Maximum gap near the Fermi level and maximum atomic spin moment for a set of point defects in crystals that contain lithium

The table below lists the maximum gap near the Fermi level and maximum atomic spin moment of 7 point defects in crystals that contain lithium. I calculated all values with PBEsol in SIESTA 5.4.2. All calculations start from structures relaxed with another method, r2SCAN.

| crystal | crystal structure | defect | max. gap near the Fermi level (eV) | max. spin moment of an atom (μB) |
|---|---|---|---|---|
| Li2MnN2 | P-3m1 | N vacancy, cell of 44 atoms | 0.294 | 2.69 |
| LiTaO3 | R3c | Pd-doped, cell of 40 atoms | 1.163 | 0.72 |
| LiCr3O8 | Pnnm | Mg-doped, cell of 48 atoms | 0.625 | 2.61 |
| LiH2N | I-4 | N vacancy, cell of 31 atoms | 2.655 | 0.12 |
| LiNbO3 | R3c | Zn-doped, cell of 40 atoms | 2.580 | 0.77 |
| CaLiN | Pnma | Ca vacancy, cell of 23 atoms | 1.207 | 0.54 |
| LiV2O5 | Pnma | Mo-doped, cell of 32 atoms | 1.749 | 1.24 |

As a rule, where the maximum gap near the Fermi level is larger, the maximum atomic spin moment is smaller. Compare Zn-doped LiNbO3 with the Ca vacancy in CaLiN: with maximum gap near the Fermi level values of 2.580 eV and 1.207 eV, the maximum gap near the Fermi level of Zn-doped LiNbO3 is larger. Its maximum atomic spin moment, however, is larger, at 0.77 μB against 0.54 μB. Of all entries, the N vacancy in Li2MnN2 has the largest maximum atomic spin moment, at 2.69 μB, and the N vacancy in LiH2N the smallest, at 0.12 μB.